Listed here are formation energy and density for 9 crystals of space group Imma that contain nitrogen. The values were obtained from calculations with PBEsol in VASP.

```
crystal,formation energy (eV/atom),density (g/cm³)
Hf2SiN4,-1.35,9.16
VMoN,-0.76,8.08
TiMoN,-0.98,7.41
Si2PbN4,-0.09,7.21
Zr3TiN4,-1.92,6.95
ZrTi3N4,-1.90,6.02
ScGaN2,-1.08,5.70
Si2SnN4,-0.54,5.54
Si2GeN4,-0.78,4.96
```

No clear relation between the formation energy and the density is seen in this table. Of the listed crystals, Hf2SiN4 has the highest density, at 9.16 g/cm³, and Si2GeN4 the lowest, at 4.96 g/cm³. The density increases steadily down the group in the series Si2GeN4 4.96 g/cm³, Si2SnN4 5.54 g/cm³, Si2PbN4 7.21 g/cm³, in which only one element is varied.